For 11 crystals of space group Pm-3m that contain nickel, the bulk modulus, volume per atom and density were obtained from PBEsol calculations carried out in the unnamed plane-wave code, and the results are compiled below.

```
crystal	bulk modulus (GPa)	volume per atom (Å³)	density (g/cm³)
CdNi3N	212	11.0	9.2
Ni4N	236	9.9	8.3
Fe8Co3Ni	168	13.0	7.3
NiRu3Si8	173	14.3	5.7
NiPd3Si8	146	15.2	5.5
Sr3NiO4	102	15.1	5.3
Ni3RuSi8	171	13.4	5.2
Ni3PdSi8	151	13.8	5.1
Co3NiSi8	190	12.6	5.1
Al8Co3Ni	124	14.7	4.2
Al8CoNi3	122	14.8	4.2
```

A larger volume per atom is generally accompanied by a lower bulk modulus, although the trend is not strict. An exception is provided by NiRu3Si8 and Fe8Co3Ni: NiRu3Si8 has the larger volume per atom (14.3 Å³ against 13.0 Å³), yet its bulk modulus is higher (173 GPa against 168 GPa).

NiPd3Si8 and Al8CoNi3 do not follow the tendency either. With 15.2 Å³ against 14.8 Å³, the volume per atom of NiPd3Si8 is larger, but its bulk modulus is higher (146 GPa against 122 GPa). The volumes per atom range from 9.9 Å³ for Ni4N to 15.2 Å³ for NiPd3Si8.